**Calculated Poisson's ratio, elastic constant C12, maximum zone-centre phonon frequency without LO shift and lattice parameter a, crystals of space group P4mm that contain ruthenium**

This table holds Poisson's ratio, elastic constant C12, maximum zone-centre phonon frequency without LO shift and lattice parameter a of 10 crystals of space group P4mm that contain ruthenium. None of it is measured. I calculated everything with MACE-MPA-0 in MACE.

```
crystal,Poisson's ratio,C12 (GPa),"max. phonon at Γ, no LO shift (cm⁻¹)",a (Å)
TiNi3Ru3Mo,0.3159,164,201,3.785
TaAl3Ru2,0.2814,154,381,3.096
Co3NiPtRu5,0.2899,152,214,2.646
Al2NiCuRu2,0.2920,149,348,2.992
ZrTaNbRu3,0.3854,141,189,3.134
TiAlNiRu,0.3019,136,347,3.056
HfTaNbRu3,0.3861,128,177,3.124
Al2CoRu,0.2439,119,354,2.954
TiTaNbRu3,0.3568,116,267,3.050
AlInCoRu,0.2857,96,254,3.062
```

The maximum zone-centre phonon frequency without LO shift and the Poisson's ratio tend to move in opposite directions here. Al2NiCuRu2 and AlInCoRu go against this. Al2NiCuRu2 has the higher maximum zone-centre phonon frequency without LO shift (348 cm⁻¹ against 254 cm⁻¹), yet its Poisson's ratio is higher: 0.2920 against 0.2857. I also find TiAlNiRu and Co3NiPtRu5 out of line. With 347 cm⁻¹ for TiAlNiRu and 214 cm⁻¹ for Co3NiPtRu5, TiAlNiRu has the higher maximum zone-centre phonon frequency without LO shift. Its Poisson's ratio, 0.3019, is still higher than that of Co3NiPtRu5, 0.2899. The Poisson's ratio ranges from 0.2439 for Al2CoRu to 0.3861 for HfTaNbRu3. Averaged over the 3 crystals that contain niobium, the Poisson's ratio is 0.3761. For the others it is 0.2872.